Calculated defect formation energy and maximum shift of a host atom of iodine vacancies

For each of 8 iodine vacancies, the defect formation energy and maximum shift of a host atom given in the table were obtained from r2SCAN calculations carried out with VASP.

```
crystal   crystal structure                                     defect  defect formation energy (eV)  max. shift of a host atom (Å)
Mg2AlIN2              I-4m2                I vacancy, cell of 29 atoms                          1.96                           0.24
YCI                       –         I vacancy, sheet, cell of 23 atoms                          2.96                           0.13
BaIF                 P4/nmm                I vacancy, cell of 23 atoms                          3.96                           0.12
BiSI                   Pnma                I vacancy, cell of 23 atoms                          2.22                           0.18
Cs2SnI6               Fm-3m                I vacancy, cell of 35 atoms                          0.94                           0.27
NaAlI4                 Pnma  I vacancy (site 1 of 3), cell of 23 atoms                          2.85                           0.21
Y3C2I                 P-3m1                I vacancy, cell of 23 atoms                          3.24                           0.02
TlI               CsCl type                I vacancy, cell of 31 atoms                          2.66                           0.18
```

An inverse relation between maximum shift of a host atom and defect formation energy is apparent. Crystals whose maximum shift of a host atom is larger generally have a lower defect formation energy, though not in every case. The I vacancy in NaAlI4 and the I vacancy in BiSI go against this tendency. The I vacancy in NaAlI4 has the larger maximum shift of a host atom of the two (0.21 Å against 0.18 Å). Yet its defect formation energy is higher: 2.85 eV against 2.22 eV. The I vacancy in BaIF shows the highest defect formation energy in the set, 3.96 eV, while the lowest defect formation energy, 0.94 eV, is found for the I vacancy in Cs2SnI6.